### Density and volume per atom across crystals of space group R3m

Here are 13 crystals of space group R3m with their density and volume per atom. These values come from r2SCAN calculations run in VASP 6.6.1.

```
crystal,density (g/cm³),volume per atom (Å³)
BN,2.23,9.25
Si3Ge,3.15,20.70
SiC,3.22,10.33
AlN,3.27,10.42
Si3Sn,3.59,23.49
MgZnTe2,4.60,31.15
MoS2,4.67,18.96
CsMgBiO3,4.89,23.43
ZnSe,5.26,22.77
CdGeAs2,5.35,25.99
In2SbAs,5.56,31.85
Sn3C,6.17,24.78
PbTe,7.96,34.92
```

There is a general tendency for the density to be higher when the volume per atom is larger, but it is a tendency, not a strict rule. For MgZnTe2 and ZnSe, the volume per atom is 31.15 Å³ and 22.77 Å³, and the density is 4.60 g/cm³ and 5.26 g/cm³. Here the crystal with the larger volume per atom has the lower density, against the tendency. A further case is Si3Ge against AlN. With 20.70 Å³ against 10.42 Å³, Si3Ge has the larger volume per atom, but its density is lower: 3.15 g/cm³ against 3.27 g/cm³. It helps to keep one relation in mind: density equals mean atomic mass over volume per atom. In units of u and Å³, a factor of 1.6605 converts the result to g/cm³.